Gap between filled and empty levels, maximum shift of a host atom and defect formation energy of point defects in crystals that contain aluminium

The table below lists the gap between filled and empty levels, maximum shift of a host atom and defect formation energy of 9 point defects in crystals that contain aluminium, calculated with PBEsol in VASP 6.6.1.

| crystal | crystal structure | defect | gap between filled and empty levels (eV) | max. shift of a host atom (Å) | defect formation energy (eV) |
|---|---|---|---|---|---|
| AlGaCu2O4 | P-3m1 | Cu vacancy, cell of 31 atoms | 0.000 | 0.048 | 1.248 |
| Al3B5N8 | Cm | N vacancy (site 7 of 8), cell of 31 atoms | 0.000 | 0.211 | 6.292 |
| Y2ScAlO6 | P-6m2 | H interstitial, cell of 31 atoms | 0.402 | 0.082 | 2.126 |
| AlGaO3 | R-3 | Al interstitial, cell of 41 atoms | 0.124 | 0.656 | 5.335 |
| AlInAs2 | P-4m2 | In-on-Al antisite, cell of 32 atoms | 0.595 | 0.141 | 0.483 |
| Al5In2As7 | I-4m2 | As vacancy (site 2 of 4), cell of 27 atoms | 0.000 | 1.133 | 2.776 |
| Al2In5N7 | C2 | In vacancy (site 1 of 3), cell of 27 atoms | 0.031 | 0.251 | 6.033 |
| AlGaCu2Se4 | I-4 | Ga-on-Al antisite, cell of 32 atoms | 0.418 | 0.022 | 0.575 |
| Al4Bi2O9 | Pbam | Bi vacancy, cell of 29 atoms | 0.000 | 0.536 | 7.111 |

Defect formation energy and gap between filled and empty levels run roughly against each other: the crystals with a higher defect formation energy mostly have a smaller gap between filled and empty levels. An exception is found for the Al interstitial in AlGaO3 and the Cu vacancy in AlGaCu2O4: the Al interstitial in AlGaO3 has the higher defect formation energy of the two (5.335 eV against 1.248 eV), yet its gap between filled and empty levels is larger (0.124 eV against 0.000 eV). This is also observed for the In vacancy in Al2In5N7 and the As vacancy in Al5In2As7. Here, the In vacancy in Al2In5N7 is found to have the higher defect formation energy of the two (6.033 eV, against 2.776 eV for the As vacancy in Al5In2As7), but a gap between filled and empty levels of 0.031 eV, which is larger than the 0.000 eV of the As vacancy in Al5In2As7. Neutral defects are assumed throughout, and atoms added or removed are exchanged with the pure elements.